## Hydrogen interstitials: defect formation energy, density of states near the Fermi level and maximum shift of a host atom

Listed are 11 hydrogen interstitials. For each, defect formation energy, density of states near the Fermi level and maximum shift of a host atom were calculated with r2SCAN, using the unnamed code.

| crystal | crystal structure | defect | defect formation energy (eV) | DOS within 0.4 eV of the Fermi level (states/eV per atom) | max. shift of a host atom (Å) |
|---|---|---|---|---|---|
| Ti | fcc | H interstitial, cell of 37 atoms | -0.81 | 1.5 | 0.032 |
| TaNbCN | Pmm2 | H interstitial, cell of 33 atoms | -0.15 | 0.4 | 0.049 |
| WMo | Cmmm | H interstitial, cell of 33 atoms | 0.71 | 0.5 | 0.066 |
| ZrReSi | P-62m | H interstitial, cell of 28 atoms | 0.04 | 0.2 | 0.067 |
| Nb | bcc | H interstitial, cell of 33 atoms | -0.51 | 1.3 | 0.075 |
| CrB | Cmcm | H interstitial, cell of 25 atoms | 1.20 | 0.6 | 0.079 |
| LiHg3 | P6_3/mmc | H interstitial, +1.2% biaxial strain in the (0001) plane, cell of 25 atoms | 1.46 | 0.3 | 0.092 |
| Al | P6_3/mmc | H interstitial, cell of 49 atoms | 0.80 | 0.3 | 0.151 |
| HfTi4N5 | R-3m | H interstitial, cell of 41 atoms | 1.97 | 0.4 | 0.155 |
| NiBi | NiAs type | H interstitial, cell of 33 atoms | 0.54 | 0.6 | 0.176 |
| AlP | NiAs type | H interstitial, cell of 49 atoms | 0.91 | 0.1 | 0.208 |

Defect formation energy ranges from -0.81 eV for the H interstitial in Ti to 1.97 eV for the H interstitial in HfTi4N5. Maximum shift of a host atom and defect formation energy tend to rise together across the table. The H interstitial in NiBi departs from the tendency relative to the H interstitial in CrB: maximum shift of a host atom 0.176 Å against 0.079 Å, defect formation energy 0.54 eV against 1.20 eV. Its defect formation energy is thus lower although its maximum shift of a host atom is larger. The tendency also fails for the H interstitial in Nb relative to the H interstitial in WMo. With maximum shift of a host atom values of 0.075 Å and 0.066 Å, the H interstitial in Nb has the larger maximum shift of a host atom, whereas its defect formation energy of -0.51 eV is lower than the value of 0.71 eV for the H interstitial in WMo. The defect energies assume neutral defects and exchange of atoms with the pure elements.